### Surface energy and mean nearest-neighbour distance for a set of films that contain silicon

Calculations with MACE-MPA-0, carried out in MACE, give the surface energy and mean nearest-neighbour distance of the 10 films that contain silicon listed below.

```
crystal          crystal structure    film  surface energy (J/m²)  mean nearest-neighbour distance (Å)
SiGeO4(010)                   Cmmm  15.3 Å                    1.0                                1.820
NiSi2(11-20)                 P-3m1   4.3 Å                    1.1                                2.307
Fe2Si(11-20)                 P-3m1   5.8 Å                    2.1                                2.376
NiPdSiGe(110)                 Pmm2   4.7 Å                    0.7                                2.387
NbFeCoSi(110)                F-43m   4.1 Å                    1.8                                2.413
VPtSi(10-10)              P6_3/mmc  14.6 Å                    1.6                                2.431
PdPtSi2(001)                P2_1/m  18.2 Å                    1.4                                2.434
TiPdSi2(100)                Pmn2_1   7.8 Å                    1.3                                2.509
HfSi(10-10)              NiAs type  12.8 Å                    1.4                                2.678
La2AlPtSi2(100)               Imm2   6.4 Å                    1.2                                2.692
```

Judging from these values, mean nearest-neighbour distance and surface energy are not related in any evident manner.